We start from a table of 8 crystals of space group P-4m2 that contain nitrogen. The columns give the lattice parameter a and band gap, which were obtained from PBE calculations run in ABINIT. The mean atomic mass is not a result of the calculations. It follows directly from the chemical formula.

```
crystal  a (Å)  mean atomic mass (u)  band gap (eV)
AlBN2    2.813                    16          3.080
B2PN     2.905                    17          0.497
InBN2    2.946                    38          0.728
ScAlN2   3.278                    25          2.183
InAlN2   3.323                    42          1.056
Al2PN    3.502                    25          0.000
Ga2PN    3.570                    46          0.000
In2PN    3.899                    69          0.000
```

Comparing the columns, crystals with a higher mean atomic mass mostly have a larger lattice parameter a as well. An exception appears with InBN2 and Al2PN. Although InBN2 has the higher mean atomic mass (38 u against 25 u), its lattice parameter a of 2.946 Å is smaller than the 3.502 Å of Al2PN.

The largest lattice parameter a in the table belongs to In2PN (3.899 Å). The smallest belongs to AlBN2 (2.813 Å). If we pick out the 3 crystals that contain boron, their mean lattice parameter a is 2.888 Å, compared with 3.514 Å for the remaining ones.